The table below lists the density and mean nearest-neighbour distance of 7 crystals that contain selenium, as calculated with LDA in VASP 6.6.1. No calculation was needed for the mean atomic mass, which was derived from the formula of each crystal.

```
crystal           density (g/cm³)  mean nearest-neighbour distance (Å)  mean atomic mass (u)
HgSe (wurtzite)              8.23                                2.633                 139.8
OsSbSe (P2_1/c)             11.03                                2.498                 130.3
Cd3HgTe3Se (R3m)             6.53                                2.694                 124.9
Hg2GeSe4 (Aem2)              7.42                                2.472                 112.8
Mo2TeSeS2 (P3m1)             6.66                                2.483                  77.1
ZnSe (P4/nmm)                5.74                                2.482                  72.2
GeSeS (P-3m1)                5.02                                2.479                  61.2
```

Crystals with a higher mean atomic mass tended to have a larger mean nearest-neighbour distance as well. This tendency did not hold for Hg2GeSe4 and ZnSe. Although Hg2GeSe4 had the higher mean atomic mass (112.8 u against 72.2 u), its mean nearest-neighbour distance of 2.472 Å was smaller than the 2.482 Å of ZnSe.